Here are 16 tin-doped crystals that contain silicon with their gap between filled and empty levels and distance to the site's neighbours. Every value was computed with PBE, and the runs were done in VASP.

| crystal | crystal structure | defect | gap between filled and empty levels (eV) | mean distance to neighbours (Å) |
|---|---|---|---|---|
| SiO2 | C2/c | Sn-doped, cell of 24 atoms | 3.757 | 1.9389 |
| Mg2SiO4 | spinel | Sn-doped, cell of 56 atoms | 3.747 | 1.9728 |
| Si2GeN4 | Pm | Sn-doped, cell of 28 atoms | 2.928 | 2.0004 |
| Si3Ge3N8 | P31c | Sn-doped, cell of 28 atoms | 2.807 | 2.0038 |
| SiGeO4 | Cmmm | Sn-doped, cell of 24 atoms | 2.411 | 2.0208 |
| Al2Ga2SiO8 | C2/m | Sn-doped, cell of 26 atoms | 0.000 | 2.0444 |
| Si5GeN8 | R-3m | Sn-doped, cell of 28 atoms | 1.765 | 2.0808 |
| SiC | zinc blende | Sn-doped, cell of 32 atoms | 1.412 | 2.1146 |
| ZrSi2Ge3N8 | Imm2 | Sn-doped, cell of 28 atoms | 1.516 | 2.1419 |
| Al2SiO5 | P-1 | Sn-doped, cell of 32 atoms | 0.000 | 2.1894 |
| VCoSi | half-Heusler | Sn-doped, cell of 24 atoms | 0.568 | 2.4583 |
| Si5Ge | C2/m | Sn-doped, cell of 24 atoms | 0.472 | 2.5480 |
| Si7Ge3 | C2 | Sn-doped, cell of 30 atoms | 0.609 | 2.5692 |
| Si | Ia-3 | Sn-doped, cell of 32 atoms | 0.000 | 2.6051 |
| CoSi | P2_13 | Sn-doped, cell of 32 atoms | 0.000 | 2.6494 |
| Co4Si3Ge | R3 | Sn-doped, cell of 32 atoms | 0.000 | 2.6620 |

There is a general tendency for a larger distance to the site's neighbours to come with a smaller gap between filled and empty levels, with some exceptions. An exception to this trend shows up with Sn-doped Si7Ge3 and Sn-doped Al2Ga2SiO8. Although Sn-doped Si7Ge3 has the larger distance to the site's neighbours of the two (2.5692 Å against 2.0444 Å), its gap between filled and empty levels is larger, at 0.609 eV against 0.000 eV. The distance to the site's neighbours hardly separates Sn-doped SiGeO4 from Sn-doped Al2Ga2SiO8 (2.0208 Å against 2.0444 Å), while the gap between filled and empty levels does, at 2.411 eV and 0.000 eV.